A table of work function and maximum atomic spin moment for films that contain nickel

The work function and maximum atomic spin moment shown for these 10 films that contain nickel are calculated values, obtained with r2SCAN in VASP 6.6.1. Before these calculations, the crystal structures were relaxed with PBEsol.

| crystal | crystal structure | film | work function (eV) | max. spin moment of an atom (μB) |
|---|---|---|---|---|
| FeNi(110) | P4/mmm | 7.0 Å | 4.59 | 3.11 |
| Fe2Ni5(100) | C2/m | 15.0 Å | 4.65 | 3.02 |
| NiCu(001) | C2/m | 4.2 Å | 4.53 | 0.59 |
| Co2Ni(0001) | CdI2 type | 6.0 Å | 5.19 | 1.98 |
| Fe2CoNi(110) | P4/mmm | 8.1 Å | 4.83 | 3.12 |
| MnNi2Sb(110) | Heusler | 4.2 Å | 4.32 | 4.05 |
| NiPt(11-20) | WC type | 9.4 Å | 4.80 | 1.05 |
| CoNi(110) | P4/mmm | 5.1 Å | 4.63 | 2.07 |
| MnFe3NiPt(110) | P4mm | 5.4 Å | 4.66 | 3.94 |
| Fe2Co2NiPt(010) | Amm2 | 5.5 Å | 4.59 | 3.19 |

The largest work function in the table belongs to Co2Ni(0001), at 5.19 eV, and the smallest work function to MnNi2Sb(110), at 4.32 eV. Set against each other, the work functions and maximum atomic spin moments of these crystals scatter without a clear pattern.